# Point defects in crystals that contain silicon and their change in volume per atom and maximum gap near the Fermi level

The numbers below are calculated, not measured. They give change in volume per atom and maximum gap near the Fermi level for 13 point defects in crystals that contain silicon, from r2SCAN runs in VASP 6.6.1.

| crystal | crystal structure | defect | change in volume (%) | max. gap near the Fermi level (eV) |
|---|---|---|---|---|
| SiO2 | P4_12_12 | C-doped, cell of 48 atoms | -6.0 | 6.3 |
| Si3N4 | P6_3/m | 16.7% In | 8.9 | 3.8 |
| Si2Ge3SnN8 | Pm | In-doped, cell of 28 atoms | 3.3 | 2.2 |
| K2SiF6 | Fm-3m | Rb-doped, cell of 36 atoms | 2.0 | 8.6 |
| Ti5SiN8 | I-4 | Sb-doped, cell of 28 atoms | 1.6 | 1.6 |
| Si6GeC5 | P31m | 16.7% Bi | 11.8 | 0.6 |
| Al2SiO5 | Pnma | Ge-doped, cell of 32 atoms | 1.5 | 5.4 |
| HfSiO4 | I4_1/amd | 16.7% Al | 1.2 | 5.8 |
| SiGe3O8 | Cmmm | N-doped, cell of 24 atoms | 1.0 | 1.8 |
| SiGe3 | Cm | Ga-doped, cell of 24 atoms | 0.2 | 0.4 |
| Os2Si3 | Pbcn | Ge-doped, cell of 40 atoms | 0.4 | 1.0 |
| SiGeN2O | Cc | 16.7% Ga | 2.8 | 4.0 |
| Si3Ge5Sn2 | Cm | Sb-doped, cell of 30 atoms | 2.6 | 0.3 |

Of all these crystals, Rb-doped K2SiF6 has the largest maximum gap near the Fermi level and Sb-doped Si3Ge5Sn2 the smallest. The values are 8.6 eV and 0.3 eV. In this set, change in volume per atom and maximum gap near the Fermi level look unrelated.